## Elastic constant C11 and mean nearest-neighbour distance in a set of crystals of space group P3m1

This table covers elastic constant C11 and mean nearest-neighbour distance for 14 crystals of space group P3m1. The numbers come from calculations. They were run in UPET 0.3.1 with PET-OMAD-S.

\begin{tabular}{lrr}
\hline
crystal & C11 (GPa) & mean nearest-neighbour distance (Å) \\
\hline
Ti2VCN2 & 493 & 2.07 \\
Hf3VC2N2 & 420 & 2.23 \\
WMoC & 420 & 2.11 \\
Ta2NbMoC2 & 417 & 2.15 \\
WSi3C4 & 389 & 1.91 \\
Ti3Al2W3C4 & 361 & 2.22 \\
ScAl3Ga2N6 & 318 & 1.92 \\
Al2InN3 & 295 & 1.92 \\
Al3P2N & 151 & 2.13 \\
Mg2ZnAsP & 122 & 2.56 \\
TiCu & 86 & 2.60 \\
Cu2TeS & 82 & 2.32 \\
InAgSn & 67 & 2.87 \\
SiSnPb2 & 60 & 2.74 \\
\hline
\end{tabular}

There is an inverse trend here. Where the elastic constant C11 is higher, the mean nearest-neighbour distance is mostly smaller. An exception is Hf3VC2N2 compared with Al2InN3. Its elastic constant C11 is higher: 420 GPa versus 295 GPa. Its mean nearest-neighbour distance is larger: 2.23 Å versus 1.92 Å. Among these crystals, InAgSn has the largest mean nearest-neighbour distance. WSi3C4 has the smallest one.

Some crystals in this list exist only on paper. Whether the others can all be made is not shown by these calculations.